**Numerical results for crystals of space group I-43d that contain silicon: band gaps**

Listed below are 6 crystals of space group I-43d that contain silicon with their band gaps, calculated in the unnamed plane-wave code at the PBE level. The mean atomic mass is taken from the formula, not calculated.

| crystal | mean atomic mass (u) | band gap (eV) |
|---|---|---|
| Si3N4 | 20 | 4.04 |
| SiC | 20 | 0.63 |
| Si4Se3 | 50 | 0.14 |
| Zr4Si3 | 64 | 0.00 |
| Mo3Si4 | 57 | 0.00 |
| Si3P4 | 30 | 0.00 |

As a tendency, the crystals with the larger band gaps have the lower mean atomic masses. Si4Se3 and Si3P4 depart from this tendency. The band gap of Si4Se3 is larger (0.14 eV against 0.00 eV), but its mean atomic mass is higher (50 u against 30 u).